For 10 iron-doped crystals, the table gives the maximum atomic spin moment and density of states near the Fermi level. These are calculated values, obtained with PBEsol in VASP 6.6.1.

```json
[
  {"crystal": "Zr2W2C3", "crystal structure": "R3m", "defect": "Fe-doped, cell of 28 atoms", "max. spin moment of an atom (μB)": 1.94, "DOS within 0.4 eV of the Fermi level (states/eV per atom)": 0.401},
  {"crystal": "CoCuAg", "crystal structure": "P3m1", "defect": "Fe-doped, cell of 27 atoms", "max. spin moment of an atom (μB)": 2.84, "DOS within 0.4 eV of the Fermi level (states/eV per atom)": 0.828},
  {"crystal": "AlCu", "crystal structure": "R-3m", "defect": "Fe-doped, cell of 32 atoms", "max. spin moment of an atom (μB)": 1.57, "DOS within 0.4 eV of the Fermi level (states/eV per atom)": 0.383},
  {"crystal": "AlGaAsN", "crystal structure": "P3m1", "defect": "Fe-doped, cell of 32 atoms", "max. spin moment of an atom (μB)": 1.63, "DOS within 0.4 eV of the Fermi level (states/eV per atom)": 0.213},
  {"crystal": "TiH2", "crystal structure": "fluorite", "defect": "Fe-doped, cell of 24 atoms", "max. spin moment of an atom (μB)": 0.70, "DOS within 0.4 eV of the Fermi level (states/eV per atom)": 0.420},
  {"crystal": "Co3NiSi4", "crystal structure": "P4/mmm", "defect": "Fe-doped, cell of 32 atoms", "max. spin moment of an atom (μB)": 0.91, "DOS within 0.4 eV of the Fermi level (states/eV per atom)": 0.651},
  {"crystal": "TaCo6W", "crystal structure": "P4/mmm", "defect": "Fe-doped, cell of 32 atoms", "max. spin moment of an atom (μB)": 2.71, "DOS within 0.4 eV of the Fermi level (states/eV per atom)": 1.067},
  {"crystal": "NbCu2", "crystal structure": "cubic Laves", "defect": "Fe-doped, cell of 24 atoms", "max. spin moment of an atom (μB)": 1.01, "DOS within 0.4 eV of the Fermi level (states/eV per atom)": 1.189},
  {"crystal": "NbWC", "crystal structure": "P3m1", "defect": "Fe-doped, cell of 27 atoms", "max. spin moment of an atom (μB)": 1.20, "DOS within 0.4 eV of the Fermi level (states/eV per atom)": 0.429},
  {"crystal": "Cu2Sb", "crystal structure": "P4/nmm", "defect": "Fe-doped, cell of 24 atoms", "max. spin moment of an atom (μB)": 1.87, "DOS within 0.4 eV of the Fermi level (states/eV per atom)": 0.368}
]
```

If we sort the crystals by density of states near the Fermi level, their maximum atomic spin moment follows no clear pattern.